## A table of crystals that contain nitrogen: density of states near the Fermi level and Fermi velocity

Using revPBE in Quantum ESPRESSO, we calculated the density of states near the Fermi level and Fermi velocity of 11 crystals that contain nitrogen, and the results are collected in the table below. Before any of these values were calculated, the structures were relaxed using PBEsol. The mean atomic mass is given by the formula of each crystal, not by the calculations.

```
crystal           mean atomic mass (u)  DOS within 0.2 eV of the Fermi level (states/eV per atom)  mean Fermi velocity (×10⁵ m/s)
WN (zinc blende)                  98.9                                                      0.927                           4.648
Mn2NF (R-3m)                      35.7                                                      0.726                           2.097
Fe2NF (R-3m)                      36.2                                                      0.644                           2.298
WN (WC type)                      98.9                                                      0.509                           7.110
NbCrN2 (R-3m)                     43.2                                                      0.502                           4.694
TaCrN2 (R-3m)                     65.2                                                      0.499                           5.119
TiWN (P3m1)                       81.9                                                      0.405                           5.393
AlInSbN (Pmm2)                    69.4                                                      0.285                           7.692
AlBSbN (Pmm2)                     43.4                                                      0.262                           6.924
AlBAsN (Pmm2)                     31.7                                                      0.203                           8.208
WN (C2/m)                         98.9                                                      0.203                           5.848
```

Of all the crystals here, AlBAsN has the highest Fermi velocity, at 8.208 ×10⁵ m/s, and Mn2NF the lowest Fermi velocity, at 2.097 ×10⁵ m/s. Where the Fermi velocity is higher, the density of states near the Fermi level is usually lower. The comparison of WN (WC type) with TiWN goes against the trend. With 7.110 ×10⁵ m/s to 5.393 ×10⁵ m/s, WN (WC type) has the higher Fermi velocity, but with 0.509 states/eV per atom to 0.405 states/eV per atom, its density of states near the Fermi level is the higher of the two. The 3 crystals that contain aluminium have a mean Fermi velocity of 7.608 ×10⁵ m/s, against 4.651 ×10⁵ m/s for the rest. WN (zinc blende) and NbCrN2 have almost the same Fermi velocity, 4.648 ×10⁵ m/s and 4.694 ×10⁵ m/s, yet their density of states near the Fermi level differs clearly: 0.927 states/eV per atom against 0.502 states/eV per atom.